Comparison of mean nearest-neighbour distance and density across crystals of space group Fmm2

For 9 crystals of space group Fmm2, we calculated the mean nearest-neighbour distance and density with PBEsol in VASP 6.6.1, and the results are collected below. No calculation is needed for the mean atomic mass, which is fixed by the chemical formula.

<table>
<tr><th>crystal</th><th>mean nearest-neighbour distance (Å)</th><th>density (g/cm³)</th><th>mean atomic mass (u)</th></tr>
<tr><td>Au12Bi3Sb</td><td>2.860</td><td>16.14</td><td>195</td></tr>
<tr><td>Au12Sn3Sb</td><td>2.915</td><td>15.91</td><td>178</td></tr>
<tr><td>ZrTa2NbSi2</td><td>2.624</td><td>10.10</td><td>100</td></tr>
<tr><td>Ag12Sn3Sb</td><td>2.916</td><td>10.07</td><td>111</td></tr>
<tr><td>Cu12Sn3Sb</td><td>2.597</td><td>9.23</td><td>78</td></tr>
<tr><td>FeNi3B2</td><td>2.107</td><td>8.22</td><td>42</td></tr>
<tr><td>Zr3MoSi2</td><td>2.673</td><td>6.76</td><td>71</td></tr>
<tr><td>In4Te2SeS</td><td>2.828</td><td>6.03</td><td>103</td></tr>
<tr><td>Cs2PtCl3F3</td><td>2.389</td><td>4.54</td><td>69</td></tr>
</table>

Of all the entries, Ag12Sn3Sb comes out with the largest mean nearest-neighbour distance (2.916 Å) and FeNi3B2 with the smallest mean nearest-neighbour distance (2.107 Å). There is a general tendency here: where the mean atomic mass is higher, the mean nearest-neighbour distance is usually larger as well. Comparing Au12Bi3Sb and Ag12Sn3Sb shows an exception. The mean atomic mass is higher for Au12Bi3Sb (195 u) than for Ag12Sn3Sb (111 u). The mean nearest-neighbour distance, however, is smaller for Au12Bi3Sb (2.860 Å) than for Ag12Sn3Sb (2.916 Å).